This table brings together 17 crystals that contain cobalt and reports their densities, which we compute with r2SCAN in VASP. The mean atomic mass in the table follows from the formula and not from the calculations.

```
crystal       structure  density (g/cm³)  mean atomic mass (u)
TaCoIrRu           Pmmm            16.03                   133
FeCoNi             I4mm             8.67                    58
Co2NiRu2Si10        R3m             5.41                    44
CoGe               Pnma             8.52                    66
CoNiMoSi6          Imm2             5.14                    42
CoNiPtSi3          Pmm2             8.14                    66
CoCu2Ag          P6/mmm             7.65                    73
Co2PdS4          spinel             5.41                    50
Nb8FeCoSi2         P422             7.94                    76
Nb4CoP           P4/mcc             8.20                    77
Al9CoNi5             R3             4.90                    40
CoF3               R-3c             4.16                    29
CoNi2B3            Amm2             7.41                    35
CaCoSi2O6          C2/c             3.79                    25
MnCo3              R-3m             8.34                    58
In3CoNi2           Cmmm             8.47                    87
MnInCo2         Heusler             8.82                    72
```

- CaCoSi2O6 has the lowest density of the set and TaCoIrRu the highest, with 3.79 g/cm³ and 16.03 g/cm³.
- As a rule, the crystals with the higher density also show the higher mean atomic mass.
- One exception involves FeCoNi and Nb8FeCoSi2. Although FeCoNi has the higher density, with 8.67 g/cm³ against 7.94 g/cm³, its mean atomic mass of 58 u is lower than that of Nb8FeCoSi2, 76 u.
- Nb8FeCoSi2 has heavier atoms than FeCoNi and is still the less dense crystal. Each atom occupies 15.9 Å³ on average, compared with 11.1 Å³, and this accounts for the difference.